Computed substitution energy and distance to the site's neighbours for a set of point defects in crystals that contain indium

Listed here are 10 point defects in crystals that contain indium together with their substitution energy and distance to the site's neighbours, as calculated in the unnamed code at the r2SCAN level.

| crystal | crystal structure | defect | substitution energy (eV) | mean distance to neighbours (Å) |
|---|---|---|---|---|
| Al4GaInN6 | Cm | C-doped, cell of 48 atoms | 4.654 | 2.00 |
| InAgO2 | R-3m | Hg-doped, cell of 28 atoms | 4.798 | 2.34 |
| Ti2InN | P6_3/mmc | Se-doped, cell of 32 atoms | 3.940 | 2.37 |
| InP | zinc blende | Fe-doped, cell of 32 atoms | 1.337 | 2.37 |
| GaInSbAs | Pmm2 | Si-doped, cell of 32 atoms | 1.326 | 2.54 |
| GaIn4Sb3As2 | Cm | Zn-doped, cell of 30 atoms | 0.426 | 2.59 |
| Ga4In2Sb3P3 | Pmm2 | Cd-doped, cell of 24 atoms | 0.320 | 2.71 |
| In3Au2Sn | R3m | As-doped, cell of 24 atoms | 0.577 | 2.83 |
| InBi2SbTe4S2 | – | Mg-doped, sheet, cell of 20 atoms | -0.736 | 2.91 |
| LaInPd2 | P6_3/mmc | Lu-doped, cell of 32 atoms | 0.146 | 3.02 |

There is a broad tendency for the distance to the site's neighbours to fall as the substitution energy rises, with some exceptions. The tendency does not hold for Hg-doped InAgO2 and C-doped Al4GaInN6. Although Hg-doped InAgO2 has a higher substitution energy (4.798 eV, against 4.654 eV for C-doped Al4GaInN6), its distance to the site's neighbours of 2.34 Å is larger than the 2.00 Å of C-doped Al4GaInN6. The distance to the site's neighbours is largest for Lu-doped LaInPd2, at 3.02 Å, and smallest for C-doped Al4GaInN6, at 2.00 Å. The defects are neutral, and their energies are for atoms exchanged with the pure elements.